Table of change in volume per atom, distance to the site's neighbours and substitution energy for point defects in crystals that contain cerium

The table lists the change in volume per atom, distance to the site's neighbours and substitution energy of 7 point defects in crystals that contain cerium, calculated with PET-OMat-S in UPET.

```
crystal,crystal structure,defect,change in volume (%),mean distance to neighbours (Å),substitution energy (eV)
CeZnAgAs2,P3m1,"Al-doped, cell of 30 atoms",0.35,2.58,0.2
CeIr2,cubic Laves,"Fe-doped, cell of 24 atoms",-0.74,2.60,0.8
CeCo2Si2,I4/mmm,"Ba-doped, cell of 25 atoms",3.40,3.18,2.7
Ce2YO3,P-3m1,"Gd-doped, cell of 24 atoms",0.39,2.41,0.1
CeCu2Ge2,I4/mmm,"Ga-doped, cell of 25 atoms",0.05,2.45,0.2
CeMo2Si2C,Cmmm,"La-doped, +1% biaxial strain in the (110) plane, cell of 24 atoms",0.35,2.73,0.2
LaCeRu4,F-43m,"Ba-doped, cell of 24 atoms",2.18,3.31,2.6
```

A higher substitution energy generally goes with a larger distance to the site's neighbours. The trend does not hold for Fe-doped CeIr2 against La-doped CeMo2Si2C. Although Fe-doped CeIr2 has a higher substitution energy, 0.8 eV compared with 0.2 eV, its distance to the site's neighbours of 2.60 Å is smaller than the 2.73 Å of La-doped CeMo2Si2C. The substitution energy ranges from 0.1 eV for Gd-doped Ce2YO3 to 2.7 eV for Ba-doped CeCo2Si2. The defects carry no charge. Atoms removed or added are exchanged with the pure elements.